The table lists electron affinity and minimum direct gap for 12 films with (11-20) faces. All values were calculated with LDA in SIESTA 5.4.2. The structures were relaxed beforehand with PBE.

| crystal | crystal structure | film | electron affinity (eV) | minimum direct gap (eV) |
|---|---|---|---|---|
| GaIn2As3(11-20) | P3m1 | 8.5 Å | 4.24 | 0.87 |
| GaInBAs3(11-20) | P3m1 | 7.9 Å | 4.28 | 0.99 |
| HfSiC2(11-20) | P6_3mc | 6.6 Å | 2.91 | 1.12 |
| Ga2SbAs(11-20) | R3m | 4.2 Å | 3.93 | 1.54 |
| Ga2AsP(11-20) | R3m | 8.0 Å | 4.11 | 1.55 |
| GaAlN2(11-20) | P3m1 | 9.5 Å | 3.77 | 2.27 |
| AlBN2(11-20) | R3m | 8.6 Å | 2.99 | 2.61 |
| YAgF4(11-20) | R-3m | 7.9 Å | 3.74 | 2.63 |
| Sr2H3I(11-20) | P-3m1 | 6.4 Å | 1.25 | 2.89 |
| Si3Sn(11-20) | P3m1 | 4.1 Å, H-capped | 2.97 | 2.94 |
| MgO(11-20) | P6_3/mmc | 7.0 Å | 2.41 | 3.10 |
| MgZn4S5(11-20) | R3m | 3.9 Å | 3.10 | 3.16 |

The trend is negative. A larger electron affinity usually comes with a smaller minimum direct gap. The trend fails for YAgF4(11-20) and HfSiC2(11-20). By electron affinity, YAgF4(11-20) is ahead: 3.74 eV against 2.91 eV. By minimum direct gap, the result is larger for YAgF4(11-20): 2.63 eV against 1.12 eV. A mean electron affinity of 4.07 eV holds for the 5 crystals that contain gallium. The remaining ones average 2.77 eV. At the top of the electron affinity range is GaInBAs3(11-20), with 4.28 eV. At the bottom is Sr2H3I(11-20), with 1.25 eV.